Crystals that contain technetium: density and volume per atom

For 6 crystals that contain technetium I calculated the density and volume per atom with PBEsol, running the calculations in VASP. The table lists the results. The mean atomic mass is not a result of the calculations. It follows directly from each formula.

```
crystal         structure  density (g/cm³)  mean atomic mass (u)  volume per atom (Å³)
TcP2             fluorite              5.8                    53                 15.08
TiTc2              I4/mmm              9.4                    81                 14.31
RuTc              WC type             12.1                    99                 13.64
LiTc            CsCl type              7.2                    52                 11.98
LiTcO3   cubic perovskite              4.6                    30                 10.89
TcN2             fluorite              7.5                    42                  9.27
```

The volume per atom ranges from 9.27 Å³ for TcN2 up to 15.08 Å³ for TcP2. Crystals with a larger volume per atom mostly have a higher mean atomic mass as well. Against this tendency, the mean atomic mass of TcP2 (53 u) is lower than that of RuTc (99 u), although TcP2 has a larger volume per atom (15.08 Å³ against 13.64 Å³).